## Data on crystals of space group R-3m: elastic constant C33 and maximum zone-centre phonon frequency without LO shift

Listed here are 12 crystals of space group R-3m with their elastic constant C33 and maximum zone-centre phonon frequency without LO shift. All values were calculated with PET-OMAD-S in UPET.

```json
[
  {"crystal": "AlB12C2", "C33 (GPa)": 529.32, "max. phonon at Γ, no LO shift (cm⁻¹)": 1075.93},
  {"crystal": "TiB12C2", "C33 (GPa)": 486.02, "max. phonon at Γ, no LO shift (cm⁻¹)": 1083.14},
  {"crystal": "Ti3VC2N2", "C33 (GPa)": 459.71, "max. phonon at Γ, no LO shift (cm⁻¹)": 709.86},
  {"crystal": "Ti4NbN5", "C33 (GPa)": 428.58, "max. phonon at Γ, no LO shift (cm⁻¹)": 615.57},
  {"crystal": "Zr2Ti2C3N", "C33 (GPa)": 425.11, "max. phonon at Γ, no LO shift (cm⁻¹)": 694.97},
  {"crystal": "Hf3NbN4", "C33 (GPa)": 397.95, "max. phonon at Γ, no LO shift (cm⁻¹)": 569.41},
  {"crystal": "NaSbN2", "C33 (GPa)": 155.88, "max. phonon at Γ, no LO shift (cm⁻¹)": 560.58},
  {"crystal": "Lu4Ag2AuPt", "C33 (GPa)": 152.88, "max. phonon at Γ, no LO shift (cm⁻¹)": 114.87},
  {"crystal": "ZrSn3S8", "C33 (GPa)": 81.66, "max. phonon at Γ, no LO shift (cm⁻¹)": 321.98},
  {"crystal": "GaInSe2", "C33 (GPa)": 71.29, "max. phonon at Γ, no LO shift (cm⁻¹)": 146.97},
  {"crystal": "ZrSn3Se8", "C33 (GPa)": 64.63, "max. phonon at Γ, no LO shift (cm⁻¹)": 232.90},
  {"crystal": "ZrSn3Te8", "C33 (GPa)": 36.62, "max. phonon at Γ, no LO shift (cm⁻¹)": 181.76}
]
```

Among these crystals, the highest maximum zone-centre phonon frequency without LO shift belongs to TiB12C2, at 1083.14 cm⁻¹, and the lowest to Lu4Ag2AuPt, at 114.87 cm⁻¹. In general, a higher maximum zone-centre phonon frequency without LO shift goes with a higher elastic constant C33 in this table, though not in every case.

Compared with Lu4Ag2AuPt, ZrSn3Se8 has the higher maximum zone-centre phonon frequency without LO shift (232.90 cm⁻¹ against 114.87 cm⁻¹), but its elastic constant C33, 64.63 GPa, is lower than the 152.88 GPa of Lu4Ag2AuPt. A close match in maximum zone-centre phonon frequency without LO shift does not mean a close match in elastic constant C33: Hf3NbN4 and NaSbN2 have 569.41 cm⁻¹ and 560.58 cm⁻¹, but 397.95 GPa and 155.88 GPa. A mean maximum zone-centre phonon frequency without LO shift of 890.98 cm⁻¹ holds for the 4 crystals that contain carbon, against 343.00 cm⁻¹ for all others. Replacing one element by the next heavier member of its group lowers the maximum zone-centre phonon frequency without LO shift each time: ZrSn3S8 321.98 cm⁻¹, ZrSn3Se8 232.90 cm⁻¹, ZrSn3Te8 181.76 cm⁻¹.

Calculations of this kind do not show whether all of these crystals can be made. Some of them exist only on paper.